Table of phonon-limited resistivity at 300 K and volume per atom for crystals that contain vanadium

Below are 12 crystals that contain vanadium. Their phonon-limited resistivity at 300 K and volume per atom come from calculations with r2SCAN in the unnamed code.

| crystal | resistivity from phonons at 300 K (μΩ cm) | volume per atom (Å³) |
|---|---|---|
| Ta2V (I4/mmm) | 27 | 16.51 |
| V2In (I4/mmm) | 16 | 15.88 |
| TaV (CsCl type) | 21 | 15.70 |
| V3W (P4/mmm) | 17 | 13.90 |
| V3Mo (Cmcm) | 26 | 13.80 |
| V2Ga (I4/mmm) | 29 | 13.69 |
| ZrVB2 (P4/mmm) | 11 | 12.25 |
| NbV2C (Cmcm) | 16 | 11.84 |
| NbVN2 (P3m1) | 87 | 11.81 |
| VNi3 (I4/mmm) | 14 | 10.85 |
| V2C (CdI2 type) | 23 | 10.76 |
| ZrNb2VN4 (P3m1) | 41 | 10.46 |

The highest phonon-limited resistivity at 300 K belongs to NbVN2, with 87 μΩ cm. The lowest phonon-limited resistivity at 300 K belongs to ZrVB2, with 11 μΩ cm. The phonon-limited resistivity at 300 K does not tell us much about the volume per atom in this table. There is no clear pattern. The 3 crystals that contain niobium have a mean phonon-limited resistivity at 300 K of 48 μΩ cm. For the rest, the mean is 20 μΩ cm.